### Electron affinity, ionisation energy and surface energy for a set of films that contain zinc

For 16 films that contain zinc we calculated the electron affinity, ionisation energy and surface energy with PBE, running VASP 6.6.1, and the results are summarised below.

```
crystal	crystal structure	film	electron affinity (eV)	ionisation energy (eV)	surface energy (J/m²)
Zn3CdHg2Se6(010)	Cm	6.3 Å	4.399	5.7	0.2
CaZnF4(001)	I4_1/a	5.6 Å	3.166	8.2	0.4
Mg2ZnCdO4(11-20)	P3m1	6.7 Å	4.090	5.7	0.9
Zn2Cd2HgS5(11-20)	R3m	8.1 Å	4.430	6.0	0.3
Zn2SeS(11-20)	P3m1	5.9 Å	3.617	6.1	0.3
ZnGeN2(11-20)	P3m1	8.0 Å	5.140	5.2	1.0
Zn3Cd2TeS4(11-20)	R3m	8.1 Å	3.953	5.4	0.1
CdZnS2(10-10)	P6_3mc	3.5 Å	3.778	5.8	0.2
Zn2Hg3Te3Se2(11-20)	R3m	6.7 Å	4.274	5.3	0.1
ZnCdSb4(110)	F222	6.9 Å	4.361	4.4	0.4
Zn3Se2S(11-20)	P3m1	6.0 Å	3.749	5.8	0.4
ZnHgO2(11-20)	P3m1	6.8 Å	4.997	6.2	0.3
ZnSnO3(100)	C2/m	19.0 Å	5.557	6.1	0.6
Mg5ZnO6(100)	C2/m	6.4 Å	2.152	5.1	0.9
ZnSe(11-20)	wurtzite	10.1 Å	3.897	5.8	0.3
Zn2CdO3(010)	Imm2	10.2 Å	5.308	6.1	0.8
```

Knowing the electron affinity of a crystal here says little about its surface energy. Of these crystals, ZnSnO3(100) has the largest electron affinity, at 5.557 eV, whilst Mg5ZnO6(100) has the smallest electron affinity, at 2.152 eV.